## Crystals of four elements compared by volume per atom and density

The values below are calculated with SevenNet-l3i5 in SevenNet 0.13.0 and cover the volume per atom and density of 11 crystals of four elements.

| crystal | volume per atom (Å³) | density (g/cm³) |
|---|---|---|
| Mg2ZnCuO4 (R3m) | 9.770 | 5.1 |
| TaMo2C2N (P-3m1) | 10.791 | 10.5 |
| Cu6AsPO8 (P23) | 11.503 | 5.6 |
| TiNbCo8Mo2 (P3m1) | 12.313 | 9.0 |
| MnFeNiPt (P4mm) | 12.320 | 12.3 |
| YSc2In2N5 (I4mm) | 12.867 | 6.2 |
| Ta2NbVO10 (Pm) | 13.910 | 5.7 |
| NiPtIr2Si4 (Pm) | 14.249 | 10.9 |
| CaHf2PbO6 (P4mm) | 14.302 | 8.1 |
| CoNiRuGe6 (Imm2) | 15.775 | 7.7 |
| La2HS2F (P-6m2) | 19.065 | 5.3 |

With 12.3 g/cm³, MnFeNiPt tops the table in density, and Mg2ZnCuO4 comes last with 5.1 g/cm³. No consistent trend links the volume per atom to the density among the crystals listed. We obtain each density by dividing the mean atomic mass, in u, by the volume per atom, in Å³, and multiplying the quotient by 1.6605 to convert to g/cm³. Although the volume per atom of TiNbCo8Mo2 (12.313 Å³) is close to that of MnFeNiPt (12.320 Å³), the two differ clearly in density, with 9.0 g/cm³ and 12.3 g/cm³.